Lattice parameters a of crystals of space group I4/mmm that contain nickel

For 11 crystals of space group I4/mmm that contain nickel I calculated lattice parameters a with PBEsol. The runs were done in CP2K, and the results are in the table. The average atomic mass column is taken from the chemical formula, not computed.

```
crystal     mean atomic mass (u)  a (Å)
NiSi2                       38.3   3.29
AlNi2                       48.1   2.81
Co2Ni3Si10                  38.3   3.78
LuNi2B2C                    54.3   3.43
NiAuSn                     124.8   4.08
ZrNi2Si2                    53.0   3.74
TaNi2                       99.4   3.14
NbNi3                       67.2   3.60
CoNi4Si10                   38.3   3.81
YNi2Si2                     52.5   3.93
TaNi3                       89.3   3.58
```

There is no discernible trend of lattice parameter a with mean atomic mass among these entries. The largest lattice parameter a in the table belongs to NiAuSn (4.08 Å), the smallest to AlNi2 (2.81 Å).